The electron affinity and surface energy of 11 films with (010) faces are listed in the table below. All values were calculated at the PBEsol level with VASP.

```
crystal        crystal structure    film  electron affinity (eV)  surface energy (J/m²)
HfSiO4(010)                 Cmmm  16.3 Å                    5.72                   1.42
Al3AsP2(010)                Imm2   5.9 Å                    5.23                   1.03
MgV2O6(010)                 C2/m   3.5 Å                    4.94                   0.39
GaHO2(010)                  Pnma   6.0 Å                    4.50                   1.12
InAlN2(010)               Pmc2_1  17.3 Å                    4.22                   1.62
PbSnS2(010)                 Amm2   8.1 Å                    4.20                   0.36
Ga3SbAs2(010)               Imm2  12.3 Å                    4.05                   0.69
Ge2SeS(010)                   Cm   3.8 Å                    3.97                   0.25
LaYSc2O6(010)                 Cm   3.5 Å                    2.32                   1.08
Mg5ZnO6(010)                Cmmm  19.0 Å                    1.91                   0.99
LiYO2(010)                P2_1/c  12.2 Å                    1.53                   1.40
```

When the electron affinity is compared with the surface energy, no clear pattern emerges.